# Results for elemental crystals: Fermi velocity, net spin moment per atom, density of states near the Fermi level and degree of spin polarisation near the Fermi level

This table gives calculated values of the Fermi velocity, net spin moment per atom, density of states near the Fermi level and degree of spin polarisation near the Fermi level for 8 elemental crystals. All values come from r2SCAN calculations run in VASP 6.6.1. The structures used here come from an earlier relaxation with PBEsol, not with the method of the present calculations.

| crystal | mean Fermi velocity (×10⁵ m/s) | net moment per atom (μB) | DOS within 0.2 eV of the Fermi level (states/eV per atom) | degree of spin polarisation (%) |
|---|---|---|---|---|
| Ni (P6/mmm) | 2.0 | 0.7 | 1.40 | 79 |
| Co (bcc) | 4.9 | 1.9 | 0.95 | 72 |
| Ni (bcc) | 3.9 | 0.6 | 1.10 | 72 |
| Co (hcp) | 3.7 | 1.7 | 0.76 | 68 |
| Co (P6_3/mmc) | 4.1 | 1.8 | 0.68 | 64 |
| Tb (hcp) | 1.4 | 6.7 | 2.37 | 63 |
| Co (fcc) | 5.3 | 1.8 | 0.66 | 63 |
| Fe (bcc) | 4.4 | 2.6 | 0.72 | 56 |

The largest net spin moment per atom in the table belongs to Tb and the smallest net spin moment per atom to Ni (bcc). As a tendency, a crystal with a larger net spin moment per atom has a lower degree of spin polarisation near the Fermi level. Co (bcc) and Co (hcp) go against this tendency. The net spin moment per atom is 1.9 μB for Co (bcc) and 1.7 μB for Co (hcp), so it is larger for Co (bcc), but the degree of spin polarisation near the Fermi level of Co (bcc) is higher: 72 % compared with 68 %.